## Table of distance to the site's neighbours and change in volume per atom for tungsten-doped crystals that contain nitrogen

The following table contains the calculated distance to the site's neighbours and change in volume per atom for 11 tungsten-doped crystals that contain nitrogen. All values were obtained with PBEsol in Quantum ESPRESSO 7.5.

```json
[
  {"crystal": "CrN", "crystal structure": "rock salt", "defect": "W-doped, cell of 32 atoms", "mean distance to neighbours (Å)": 2.094, "change in volume (%)": 2.1},
  {"crystal": "NbCrN", "crystal structure": "P4/nmm", "defect": "W-doped, cell of 24 atoms", "mean distance to neighbours (Å)": 2.142, "change in volume (%)": -0.6},
  {"crystal": "ZrTiTaN3", "crystal structure": "P3m1", "defect": "W-doped, cell of 24 atoms", "mean distance to neighbours (Å)": 2.192, "change in volume (%)": -0.3},
  {"crystal": "ZrTiN2", "crystal structure": "P-6m2", "defect": "W-doped, cell of 36 atoms", "mean distance to neighbours (Å)": 2.156, "change in volume (%)": -1.1},
  {"crystal": "Hf3TiN4", "crystal structure": "Pmmm", "defect": "W-doped, cell of 32 atoms", "mean distance to neighbours (Å)": 2.218, "change in volume (%)": -1.0},
  {"crystal": "Zr2Hf2CN3", "crystal structure": "R-3m", "defect": "W-doped, cell of 32 atoms", "mean distance to neighbours (Å)": 2.251, "change in volume (%)": -1.1},
  {"crystal": "HfTi2N3", "crystal structure": "P-3m1", "defect": "W-doped, cell of 24 atoms", "mean distance to neighbours (Å)": 2.196, "change in volume (%)": -1.4},
  {"crystal": "ZrN", "crystal structure": "rock salt", "defect": "W-doped, cell of 32 atoms", "mean distance to neighbours (Å)": 2.251, "change in volume (%)": -1.2},
  {"crystal": "TiMoN2", "crystal structure": "P6_3/mmc", "defect": "W-doped, cell of 32 atoms", "mean distance to neighbours (Å)": 2.121, "change in volume (%)": 0.2},
  {"crystal": "HfTa2NbN4", "crystal structure": "P-6m2", "defect": "W-doped, cell of 32 atoms", "mean distance to neighbours (Å)": 2.197, "change in volume (%)": -0.8},
  {"crystal": "HfTi3N4", "crystal structure": "R-3m", "defect": "W-doped, cell of 32 atoms", "mean distance to neighbours (Å)": 2.195, "change in volume (%)": -1.0}
]
```

- The change in volume per atom tended to be smaller where the distance to the site's neighbours was larger, with some exceptions.
- An exception was W-doped HfTa2NbN4, whose distance to the site's neighbours of 2.197 Å exceeded the 2.156 Å of W-doped ZrTiN2, while its change in volume per atom of -0.8 % was larger than the -1.1 % of W-doped ZrTiN2.
- W-doped Zr2Hf2CN3 and W-doped HfTi2N3 were also an exception: W-doped Zr2Hf2CN3 had the larger distance to the site's neighbours (2.251 Å against 2.196 Å), yet its change in volume per atom was larger than that of W-doped HfTi2N3 (-1.1 % against -1.4 %).
- The 5 crystals that contain hafnium had a mean distance to the site's neighbours of 2.211 Å, compared with 2.159 Å for the remainder.